Table of volume per atom and maximum atomic spin moment for crystals that contain titanium

This table gives calculated values of the volume per atom and maximum atomic spin moment for 9 crystals that contain titanium, obtained with PBEsol in GPAW 26.7.0.

| crystal | volume per atom (Å³) | max. spin moment of an atom (μB) |
|---|---|---|
| LiTiCo6C2 (P4/mmm) | 10.2 | 0.5 |
| SrTiCuH6 (F-43m) | 11.3 | 0.7 |
| TiSbO3 (P4mm) | 12.8 | 0.5 |
| TiAlCoRh (Pmmm) | 13.1 | 0.6 |
| ScTiCu2 (P4/mmm) | 15.3 | 0.3 |
| LiTi (CsCl type) | 15.6 | 0.2 |
| TiCrCoNiSb2 (R3m) | 16.4 | 2.7 |
| Ti3Ag5 (P4/mmm) | 16.5 | 0.4 |
| TiCrSe2 (P-3m1) | 16.8 | 2.9 |

The table shows no clear relation between volume per atom and maximum atomic spin moment. Of the crystals listed, TiCrSe2 has the largest volume per atom, 16.8 Å³, and LiTiCo6C2 has the smallest, 10.2 Å³.